Computed values of volume per atom, formation energy and shear modulus for crystals that contain niobium

In the table I have put together the volume per atom, formation energy and shear modulus of 9 crystals that contain niobium. I calculated every value myself in CP2K 2026.2 at the PBE level.

| crystal | structure | volume per atom (Å³) | formation energy (eV/atom) | shear modulus (GPa) |
|---|---|---|---|---|
| Sr2NbSbO6 | P4/mmm | 15.028 | -2.288 | 45 |
| Nb3V3As2 | R32 | 15.323 | -0.354 | 88 |
| Ti2NbPt | Heusler | 16.138 | -0.555 | 67 |
| NbP | WC type | 16.158 | -1.031 | 110 |
| Nb3Si | Pm-3n | 16.694 | -0.358 | 76 |
| TaNb3 | Fm-3m | 18.306 | 0.006 | 39 |
| Nb2S5 | C2/m | 30.342 | -0.699 | 13 |
| NbTe4 | P4/mcc | 31.107 | -0.292 | 19 |
| Nb2Se5 | C2/m | 35.300 | -0.447 | 9 |

In general I found that a higher shear modulus goes together with a smaller volume per atom, but not in every case. For NbP and Sr2NbSbO6, the relation is reversed. The shear modulus of NbP is higher (110 GPa against 45 GPa), but its volume per atom is larger (16.158 Å³ against 15.028 Å³).